## Outward shift of the neighbours and maximum shift of a host atom across point defects in crystals that contain aluminium

What follows are the calculated outward shift of the neighbours and maximum shift of a host atom of 9 point defects in crystals that contain aluminium. The method was MACE-MPA-0, and the program was MACE.

```
crystal    crystal structure                                                       defect  mean outward shift of neighbours (Å)  max. shift of a host atom (Å)
NbMn2Al              Heusler                          Mn-on-Al antisite, cell of 32 atoms                                −0.052                           0.05
AlGaCu2O4              P-3m1                          Ga-on-Al antisite, cell of 32 atoms                                 0.057                           0.06
Sc3AlN4               I4/mmm                          Sc-on-Al antisite, cell of 32 atoms                                 0.054                           0.08
AlGa2AsP2               P3m1                   Ga vacancy (next to 4 P), cell of 23 atoms                                −0.138                           0.14
Al4SbP3                  R3m             Al-on-P antisite (site 2 of 3), cell of 32 atoms                                 0.107                           0.17
Al4Cu3                  C2/m  Al-on-Cu antisite (next to 7 Al and 5 Cu), cell of 35 atoms                                 0.037                           0.18
SrAl2            cubic Laves                          Sr-on-Al antisite, cell of 48 atoms                                 0.198                           0.20
Al4C3                   R-3m                   Al vacancy (site 2 of 2), cell of 27 atoms                                 0.180                           0.29
AlP                NiAs type                                 Al vacancy, cell of 71 atoms                                 0.111                           0.31
```

Of all the crystals here, the Al vacancy in AlP has the largest maximum shift of a host atom, at 0.31 Å. The Mn-on-Al antisite in NbMn2Al has the smallest, at 0.05 Å. In most cases, the crystals with the larger maximum shift of a host atom also show the larger outward shift of the neighbours. Compare the Ga vacancy in AlGa2AsP2 with the Ga-on-Al antisite in AlGaCu2O4. The maximum shift of a host atom is 0.14 Å for the Ga vacancy in AlGa2AsP2 and 0.06 Å for the Ga-on-Al antisite in AlGaCu2O4. The outward shift of the neighbours is −0.138 Å for the Ga vacancy in AlGa2AsP2 and 0.057 Å for the Ga-on-Al antisite in AlGaCu2O4. So the Ga vacancy in AlGa2AsP2 has the larger maximum shift of a host atom but the smaller outward shift of the neighbours.